The following values of band gaps for 7 crystals of two elements are calculated, not measured. The calculations used LDA as implemented in GPAW 26.7.0 with local orbitals. Structural relaxation was carried out separately, with rVV10, before these values were calculated. The mean atomic mass is not a calculated result but follows directly from the formula.

| crystal | mean atomic mass (u) | band gap (eV) |
|---|---|---|
| PbI2 (P6_3mc) | 153.7 | 1.99 |
| TiS2 (Cm) | 37.3 | 0.00 |
| SnI2 (CdI2 type) | 124.2 | 1.54 |
| PbBr2 (P6_3mc) | 122.3 | 2.21 |
| GeS (Pnma) | 52.3 | 1.24 |
| CoI2 (C2/m) | 104.2 | 0.00 |
| TiTe2 (R3m) | 101.0 | 0.00 |

As a rule, though not always, a higher mean atomic mass comes with a larger band gap. CoI2 does not follow this pattern: its mean atomic mass is higher than that of GeS (104.2 u against 52.3 u), yet its band gap is smaller (0.00 eV against 1.24 eV).